**Computed values: Fermi velocity and density of states near the Fermi level of crystals of space group I4/mmm**

In this example, FLEUR and PBE were used to calculate the Fermi velocity and density of states near the Fermi level for 11 crystals of space group I4/mmm, and the results are collected in the table below. Before these calculations, the crystal structures had been relaxed with r2SCAN. Strictly speaking, the mean atomic mass is not a result of these calculations but a value that follows from the formula.

```json
[
  {"crystal": "TiAl3", "mean atomic mass (u)": 32.20, "mean Fermi velocity (×10⁵ m/s)": 4.6, "DOS within 0.2 eV of the Fermi level (states/eV per atom)": 0.4},
  {"crystal": "Ti2AlCu", "mean atomic mass (u)": 46.57, "mean Fermi velocity (×10⁵ m/s)": 3.1, "DOS within 0.2 eV of the Fermi level (states/eV per atom)": 1.2},
  {"crystal": "ScCu2", "mean atomic mass (u)": 57.35, "mean Fermi velocity (×10⁵ m/s)": 5.0, "DOS within 0.2 eV of the Fermi level (states/eV per atom)": 0.4},
  {"crystal": "Si2Sn", "mean atomic mass (u)": 58.29, "mean Fermi velocity (×10⁵ m/s)": 11.7, "DOS within 0.2 eV of the Fermi level (states/eV per atom)": 0.5},
  {"crystal": "Zn3Ge", "mean atomic mass (u)": 67.19, "mean Fermi velocity (×10⁵ m/s)": 13.0, "DOS within 0.2 eV of the Fermi level (states/eV per atom)": 0.3},
  {"crystal": "Zn3Cd", "mean atomic mass (u)": 77.14, "mean Fermi velocity (×10⁵ m/s)": 13.5, "DOS within 0.2 eV of the Fermi level (states/eV per atom)": 0.3},
  {"crystal": "Zn3Sn", "mean atomic mass (u)": 78.71, "mean Fermi velocity (×10⁵ m/s)": 13.6, "DOS within 0.2 eV of the Fermi level (states/eV per atom)": 0.4},
  {"crystal": "CdCu2", "mean atomic mass (u)": 79.83, "mean Fermi velocity (×10⁵ m/s)": 11.1, "DOS within 0.2 eV of the Fermi level (states/eV per atom)": 0.3},
  {"crystal": "Cu2Ir", "mean atomic mass (u)": 106.44, "mean Fermi velocity (×10⁵ m/s)": 3.7, "DOS within 0.2 eV of the Fermi level (states/eV per atom)": 0.9},
  {"crystal": "Cu2Pb", "mean atomic mass (u)": 111.43, "mean Fermi velocity (×10⁵ m/s)": 9.3, "DOS within 0.2 eV of the Fermi level (states/eV per atom)": 0.4},
  {"crystal": "IrRe3", "mean atomic mass (u)": 187.71, "mean Fermi velocity (×10⁵ m/s)": 5.7, "DOS within 0.2 eV of the Fermi level (states/eV per atom)": 0.7}
]
```

A quick scan shows that the Fermi velocity ranges from 3.1 ×10⁵ m/s for Ti2AlCu up to 13.6 ×10⁵ m/s for Zn3Sn. Next, compare Fermi velocity and density of states near the Fermi level. In this table, a higher Fermi velocity usually goes along with a lower density of states near the Fermi level. Looking closely, Zn3Sn and CdCu2 do not fit the pattern. The Fermi velocity is 13.6 ×10⁵ m/s for Zn3Sn and 11.1 ×10⁵ m/s for CdCu2, while the density of states near the Fermi level is 0.4 states/eV per atom for Zn3Sn and 0.3 states/eV per atom for CdCu2, so the density of states near the Fermi level of Zn3Sn is higher. Another counterexample comes from Si2Sn and TiAl3. If you look at the Fermi velocity, Si2Sn has the higher value (11.7 ×10⁵ m/s against 4.6 ×10⁵ m/s). Now look at the density of states near the Fermi level. Here Si2Sn has 0.5 states/eV per atom and TiAl3 has 0.4 states/eV per atom, so the density of states near the Fermi level of Si2Sn is higher than that of TiAl3. Splitting the table into two groups helps. Those that contain zinc, 3 crystals in all, average 13.4 ×10⁵ m/s in Fermi velocity, compared with 6.8 ×10⁵ m/s for the rest.